Computed density, volume per atom and formation energy across crystals of space group Cmmm that contain sulfur

Listed below are the density, volume per atom and formation energy of 9 crystals of space group Cmmm that contain sulfur. The numbers come from calculations with PBEsol as the method and VASP as the code. The mean atomic mass is given for reference and is obtained from the formula alone.

| crystal | density (g/cm³) | mean atomic mass (u) | volume per atom (Å³) | formation energy (eV/atom) |
|---|---|---|---|---|
| NbSnS4 | 4.342 | 57 | 21.7 | −0.579 |
| ZrSnS4 | 4.102 | 56 | 22.8 | −0.871 |
| Hg3SnS4 | 8.429 | 106 | 20.9 | −0.194 |
| VSnS4 | 4.090 | 50 | 20.2 | −0.470 |
| Sn3PbS8 | 4.733 | 68 | 24.0 | −0.151 |
| TiNbS4 | 3.848 | 45 | 19.3 | −1.099 |
| MoSnS4 | 4.564 | 57 | 20.8 | −0.318 |
| ZrHfS4 | 4.934 | 66 | 22.3 | −1.478 |
| TaSnS4 | 5.445 | 71 | 21.7 | −0.590 |

The highest density in this set belongs to Hg3SnS4 (8.429 g/cm³) and the lowest to TiNbS4 (3.848 g/cm³). Crystals with a higher density tend to have a higher mean atomic mass as well.

ZrHfS4 and Sn3PbS8 go against this tendency: ZrHfS4 has the higher density (4.934 g/cm³ against 4.733 g/cm³), yet its mean atomic mass is lower, 66 u against 68 u. Density is the mean atomic mass divided by the volume per atom. For Sn3PbS8 the heavier atoms are outweighed by the larger volume, 24.0 Å³ compared with 22.3 Å³ for ZrHfS4, so Sn3PbS8 ends up less dense. The density increases step by step in the series VSnS4 4.090 g/cm³, NbSnS4 4.342 g/cm³, TaSnS4 5.445 g/cm³, in which one element descends through its group.